### Calculated work function and density of states near the Fermi level of films with (010) faces

This table covers 7 films with (010) faces. For each it gives work function and density of states near the Fermi level, as calculated with r2SCAN+rVV10 using VASP. Before these calculations, all crystal structures had been relaxed with PBEsol.

<table>
<tr><th>crystal</th><th>crystal structure</th><th>film</th><th>work function (eV)</th><th>DOS within 0.2 eV of the Fermi level (states/eV per atom)</th></tr>
<tr><td>Zr3MoC4(010)</td><td>C2/m</td><td>8.1 Å</td><td>3.31</td><td>0.31</td></tr>
<tr><td>HfTiSi2(010)</td><td>–</td><td>8 Å, Hf at the surface</td><td>3.62</td><td>0.64</td></tr>
<tr><td>ScVB2(010)</td><td>P2_1/m</td><td>9.2 Å</td><td>3.66</td><td>0.58</td></tr>
<tr><td>TiNbSi4(010)</td><td>P2_1/m</td><td>3.6 Å</td><td>4.44</td><td>0.56</td></tr>
<tr><td>WMo3Si8(010)</td><td>Immm</td><td>7.8 Å</td><td>4.64</td><td>0.45</td></tr>
<tr><td>TiGe2(010)</td><td>Fddd</td><td>4.3 Å</td><td>4.73</td><td>0.61</td></tr>
<tr><td>W6C5(010)</td><td>C2/m</td><td>9.1 Å</td><td>4.77</td><td>0.44</td></tr>
</table>

No clear link between work function and density of states near the Fermi level appears in these data. The density of states near the Fermi level ranges from 0.31 states/eV per atom for Zr3MoC4(010) to 0.64 states/eV per atom for HfTiSi2(010).